# Computed net spin moments per atom of crystals that contain lanthanum

Calculations with LDA in FLEUR supplied the net spin moments per atom shown here for 10 crystals that contain lanthanum. Relaxation of the structures had been done with r2SCAN ahead of these runs. Only the formula is needed for the mean atomic mass, so it is not a result of the calculations.

<table>
<tr><th>crystal</th><th>structure</th><th>mean atomic mass (u)</th><th>net moment per atom (μB)</th></tr>
<tr><td>LaCo5</td><td>P6/mmm</td><td>72.26</td><td>1.13</td></tr>
<tr><td>Sr2LaRuO6</td><td>R-3</td><td>51.12</td><td>0.30</td></tr>
<tr><td>LaNi5</td><td>P6/mmm</td><td>72.06</td><td>0.15</td></tr>
<tr><td>La2AlRuO6</td><td>R-3</td><td>50.19</td><td>0.10</td></tr>
<tr><td>Ca2LaRuO6</td><td>R-3</td><td>41.61</td><td>0.30</td></tr>
<tr><td>LaAl2FeO6</td><td>P4/mmm</td><td>34.47</td><td>0.50</td></tr>
<tr><td>NaLa2FeO6</td><td>R-3</td><td>45.26</td><td>0.30</td></tr>
<tr><td>La2TiFeO6</td><td>Fm-3m</td><td>47.75</td><td>0.39</td></tr>
<tr><td>La3TiAl2O9</td><td>Cmmm</td><td>44.17</td><td>0.05</td></tr>
<tr><td>La2TiNiO6</td><td>Fm-3m</td><td>48.04</td><td>0.20</td></tr>
</table>

At 1.13 μB, the net spin moment per atom of LaCo5 is the largest listed. La3TiAl2O9 sits at the other end with 0.05 μB. No clear relation between net spin moment per atom and mean atomic mass appears in this table.